For 7 films with (010) faces, the electron affinity, ionisation energy and minimum direct gap were calculated with PBEsol, using SIESTA. The table collects the results. The crystal structures had been relaxed with LDA before these calculations.

| crystal | crystal structure | film | electron affinity (eV) | ionisation energy (eV) | minimum direct gap (eV) |
|---|---|---|---|---|---|
| LaYSc2O6(010) | Cm | 6.8 Å | 1.19 | 4.2 | 3.07 |
| YTaO4(010) | P2/c | 5.4 Å | 2.77 | 7.5 | 4.73 |
| MgZn2S3(010) | Cc | 11.5 Å | 2.95 | 5.9 | 2.97 |
| Pb2SeS(010) | C2/m | 4.2 Å | 3.05 | 4.7 | 1.69 |
| AlGa4As5(010) | Cm | 4.0 Å | 3.61 | 5.3 | 1.82 |
| Sc2GeTe3Se(010) | Imm2 | 5.7 Å | 4.12 | 4.4 | 0.91 |
| Si2GeN4(010) | P2_1/m | 5.9 Å | 4.46 | 6.1 | 1.60 |

There is a tendency for the electron affinity to be smaller in crystals whose minimum direct gap is larger. The tendency does not hold for YTaO4(010) and LaYSc2O6(010). The minimum direct gap of YTaO4(010) is larger (4.73 eV against 3.07 eV), but its electron affinity is larger (2.77 eV against 1.19 eV). Of all entries, YTaO4(010) shows the largest minimum direct gap and Sc2GeTe3Se(010) the smallest minimum direct gap.